**Lattice parameter a and density in crystals of space group F-43m that contain oxygen**

For 11 crystals of space group F-43m that contain oxygen, the lattice parameter a and density given below were calculated with PET-OMAD-S, using UPET. The mean atomic mass given in the table derives from the formula alone.

| crystal | a (Å) | mean atomic mass (u) | density (g/cm³) |
|---|---|---|---|
| CsRbW4O12 | 10.339 | 63.65 | 6.9 |
| ZnCuRh4O8 | 8.479 | 47.75 | 7.3 |
| BaSrZrTiO6 | 8.083 | 46.00 | 5.8 |
| BaSrNbAlO6 | 7.862 | 44.08 | 6.0 |
| ZnGa4CdO8 | 8.498 | 41.76 | 6.3 |
| BaNaTiBiO6 | 8.091 | 51.32 | 6.4 |
| K2GaBO4 | 7.559 | 27.84 | 3.4 |
| SrTiNbSnO6 | 7.921 | 44.31 | 5.9 |
| ZnWO4 | 8.520 | 52.20 | 3.4 |
| BaSrZrHfO6 | 8.282 | 59.07 | 6.9 |
| TiSiO4 | 7.901 | 23.32 | 1.9 |

CsRbW4O12 has the largest lattice parameter a in the table, 10.339 Å. The smallest value, 7.559 Å, belongs to K2GaBO4. Crystals with a higher mean atomic mass generally have a larger lattice parameter a as well. BaSrZrTiO6 and ZnGa4CdO8 are one exception. BaSrZrTiO6 has the higher mean atomic mass of the two, 46.00 u compared with 41.76 u, while its lattice parameter a, 8.083 Å, is smaller than that of ZnGa4CdO8, 8.498 Å.